I calculated the elastic constant C44 and elastic constant C12 for 16 crystals of space group P4/mmm with PET-OMAD-S, using UPET, and put the results in the table below. Mean atomic mass is just worked out from the formula, so it isn't a computed result like the other columns.

| crystal | C44 (GPa) | mean atomic mass (u) | C12 (GPa) |
|---|---|---|---|
| LiZnH2 | 31.2 | 18.58 | 62 |
| Al3NiCu2 | 85.0 | 44.46 | 128 |
| Ba2InPO6 | 70.0 | 51.64 | 96 |
| CoRuSi2 | 94.3 | 54.04 | 195 |
| ReWO6 | 67.0 | 58.26 | 47 |
| KZn4As3 | 10.9 | 65.67 | 15 |
| Zn4InAs3 | 7.5 | 75.14 | 20 |
| HfMoN2 | 94.6 | 75.61 | 311 |
| Cs2SnPbCl6 | 4.9 | 80.44 | 28 |
| Al5AuW2 | 81.0 | 87.44 | 174 |
| TiRu6Mo | 152.5 | 93.78 | 219 |
| GeSnTeSe | 12.0 | 99.48 | 64 |
| CsCdIBr2 | 10.6 | 106.41 | 17 |
| CaLaSn6 | 26.5 | 111.41 | 47 |
| Cs2IBr | 2.4 | 118.16 | 12 |
| In2Pt8P | 54.1 | 165.57 | 198 |

Crystals with a higher elastic constant C12 mostly have a higher elastic constant C44 as well, though not in every case. A case that breaks the pattern is Cs2SnPbCl6. Its elastic constant C12 is higher than that of KZn4As3 (28 GPa vs. 15 GPa), and still its elastic constant C44 is lower, 4.9 GPa against 10.9 GPa for KZn4As3. Of all the crystals listed, TiRu6Mo has the highest elastic constant C44 and Cs2IBr the lowest elastic constant C44: 152.5 GPa and 2.4 GPa, respectively.